Here we look at 11 point defects in crystals that contain aluminium. For each one, the table gives the maximum gap near the Fermi level and maximum atomic spin moment, calculated with HSE06 using VASP. Keep in mind that the structures were first relaxed with PBE, and only then were the values calculated with another method.

```
crystal	crystal structure	defect	max. gap near the Fermi level (eV)	max. spin moment of an atom (μB)
AlGaO3	R-3	25% Zn	4.35	0.133
AlBN2	–	O-doped, sheet, cell of 32 atoms	4.03	0.027
ZnAl2O4	spinel	Zn vacancy, cell of 27 atoms	3.79	0.422
AlN	wurtzite	Pb-doped, −1.5% biaxial strain in the (0001) plane, cell of 36 atoms	2.42	0.219
Al2GaInO6	R3	Pb-doped, cell of 40 atoms	1.76	0.271
GaAlN2	R3m	Pb-doped, cell of 28 atoms	1.68	0.208
AlGa2N3	P3m1	Hg-doped, cell of 24 atoms	1.46	0.248
Al4As3P	Pmm2	P vacancy, cell of 31 atoms	0.89	0.090
Y3Sc2AlN6	P2/m	Y vacancy (site 1 of 2), cell of 23 atoms	0.79	0.365
Cr4AlCuS8	F-43m	S vacancy (next to 3 Cr and 1 Cu), cell of 27 atoms	0.74	3.605
AlGaInAs3	P3m1	As-on-Ga antisite, cell of 24 atoms	0.22	0.000
```

The largest maximum atomic spin moment belongs to the S vacancy in Cr4AlCuS8 (3.605 μB), and the smallest to the As-on-Ga antisite in AlGaInAs3 (0.000 μB). Knowing the maximum atomic spin moment of a crystal here does not tell you much about its maximum gap near the Fermi level.